The 14 crystals of space group R3m in the table below are compared by their mean nearest-neighbour distance and density, which were computed with UPET 0.3.1 at the PET-OMat-S level. The column for mean atomic mass follows from the formula alone and is therefore not a calculated result. It should be kept in mind that calculations of this kind do not show whether all of these crystals can actually be made, and some of them exist only on paper.

| crystal | mean nearest-neighbour distance (Å) | density (g/cm³) | mean atomic mass (u) |
|---|---|---|---|
| AlGaB3N5 | 1.63 | 4.1 | 20 |
| ScAlN2 | 1.96 | 3.3 | 25 |
| Ge2SiN4 | 1.88 | 5.7 | 33 |
| Y2ZnO4 | 2.12 | 4.9 | 44 |
| MgCu4SeS4 | 2.28 | 4.2 | 49 |
| Zn5Se4S | 2.44 | 4.9 | 67 |
| Ta3VCrC5 | 2.16 | 11.4 | 71 |
| CdS | 2.57 | 4.6 | 72 |
| Al2BiAs | 2.57 | 5.0 | 84 |
| Mn2CdNiSb2 | 2.61 | 6.9 | 87 |
| InTlGeI3Cl3 | 2.70 | 4.3 | 98 |
| Cd2AgAuAs2 | 2.79 | 8.4 | 113 |
| Pb5Te2Se2S | 3.12 | 7.8 | 148 |
| Cd2AgAuBi2 | 2.95 | 9.9 | 158 |

Crystals with a larger mean nearest-neighbour distance tend to have a higher mean atomic mass as well, although this is a general tendency and not a strict rule. When ScAlN2 and Ge2SiN4 are compared, the tendency is reversed: ScAlN2 has the larger mean nearest-neighbour distance, 1.96 Å against 1.88 Å, yet its mean atomic mass is lower, 25 u against 33 u. At 3.12 Å, the mean nearest-neighbour distance of Pb5Te2Se2S is the largest in the table, whereas AlGaB3N5 has the smallest mean nearest-neighbour distance, with 1.63 Å.